Crystals of space group R3: band gap, density and volume per atom

For 17 crystals of space group R3, the band gap, density and volume per atom were calculated with PBEsol, using GPAW, and are collected in the table that follows. The column of mean atomic masses is derived from the formulas and not from the calculations.

\begin{tabular}{lrrrr}
\hline
crystal & band gap (eV) & density (g/cm³) & volume per atom (Å³) & mean atomic mass (u) \\
\hline
In4AgAu3 & 0.0 & 11.652 & 20.6 & 144.8 \\
Co3IrSi3Ge & 0.0 & 9.350 & 11.7 & 65.7 \\
AlBi3O6 & 2.2 & 8.871 & 14.0 & 75.0 \\
Zr3Nb3SnSb & 0.0 & 8.399 & 19.6 & 99.1 \\
Lu3YO6 & 3.7 & 8.194 & 14.4 & 71.0 \\
AlIn3O6 & 1.7 & 6.719 & 11.6 & 46.7 \\
La5YO9 & 3.9 & 6.608 & 15.5 & 61.8 \\
Pd4Se3S5 & 0.0 & 6.402 & 17.8 & 68.6 \\
MgZnGeSnO6 & 2.3 & 5.887 & 10.6 & 37.7 \\
Na2VBiO6 & 0.8 & 5.675 & 11.8 & 40.2 \\
Sn3TeSe3S2 & 0.3 & 5.605 & 25.8 & 87.2 \\
SiGe7 & 0.0 & 5.417 & 20.6 & 67.1 \\
TiFe3O6 & 0.0 & 5.303 & 9.8 & 31.1 \\
Cd6TeSeS4 & 0.7 & 5.262 & 26.5 & 84.1 \\
GaIn3S6 & 0.4 & 4.822 & 20.9 & 60.7 \\
LaYSc2O6 & 4.1 & 4.817 & 14.3 & 41.4 \\
Mg2Ge2N3Cl3 & 1.8 & 3.756 & 15.1 & 34.2 \\
\hline
\end{tabular}

A general tendency may be observed here: the larger the volume per atom, the higher, as a rule, the mean atomic mass. Consider, as a counterexample, GaIn3S6 and AlBi3O6. The volume per atom is 20.9 Å³ for GaIn3S6 and 14.0 Å³ for AlBi3O6, whereas the mean atomic mass is 60.7 u and 75.0 u, so the mean atomic mass of GaIn3S6 is lower despite its larger volume per atom. The crystals In4AgAu3 and GaIn3S6 have nearly the same volume per atom (20.6 Å³ and 20.9 Å³) but clearly different mean atomic masses (144.8 u and 60.7 u). Of the crystals in the table, Cd6TeSeS4 has the largest volume per atom, at 26.5 Å³, and TiFe3O6 the smallest, at 9.8 Å³. If we separate the 3 crystals that contain selenium from the rest, we find a mean volume per atom of 23.4 Å³ for them and of 15.0 Å³ for the others.

It should be borne in mind that calculations of this kind do not show whether all of these crystals can be made. Some of them exist only on paper.